Calculated linear thermal expansion coefficient at 300 K, heat capacity at 300 K, Grüneisen parameter and Debye temperature for crystals of space group Pm-3m that contain tellurium

The table below lists the linear thermal expansion coefficient at 300 K, heat capacity at 300 K, Grüneisen parameter and Debye temperature of 12 crystals of space group Pm-3m that contain tellurium, all calculated with PET-OMAD-S in UPET 0.3.1.

| crystal | linear thermal expansion at 300 K (×10⁻⁶/K) | isobaric heat capacity at 300 K (J/(K·mol of atoms)) | Grüneisen parameter at 300 K | elastic Debye temperature (K) |
|---|---|---|---|---|
| K8TeSe3 | 36.1 | 26 | 1.689 | 178.2 |
| Li8TeS3 | 29.5 | 22 | 1.473 | 430.9 |
| Ca4Te3Se | 22.0 | 25 | 1.905 | 261.5 |
| Sn3PbTe4 | 21.7 | 26 | 2.118 | 182.5 |
| CaPb3Te4 | 21.1 | 26 | 2.098 | 175.0 |
| SrPb3Te4 | 21.0 | 26 | 1.928 | 162.6 |
| SrCa3Te4 | 20.7 | 25 | 1.760 | 233.5 |
| BaSr3Te4 | 19.0 | 25 | 1.784 | 193.7 |
| Ba4Te3Se | 18.3 | 25 | 1.748 | 173.7 |
| Ba3SrTe4 | 18.1 | 25 | 1.718 | 174.5 |
| Ca4TeS3 | 16.0 | 24 | 1.617 | 371.2 |
| Ba4TeS3 | 15.8 | 25 | 1.635 | 220.7 |

- In most cases, the crystal with the higher heat capacity at 300 K has the lower Debye temperature.
- Compare Sn3PbTe4 with Ba4Te3Se. Although Sn3PbTe4 has the higher heat capacity at 300 K of the two (26 J/(K·mol of atoms) against 25 J/(K·mol of atoms)), its Debye temperature of 182.5 K is higher than the 173.7 K of Ba4Te3Se.
- Averaged over the 3 crystals that contain sulfur, the Debye temperature is 340.9 K. For the remaining crystals the average is 192.8 K.
- No crystal in the table exceeds Li8TeS3 in Debye temperature (430.9 K), and none falls below SrPb3Te4 (162.6 K).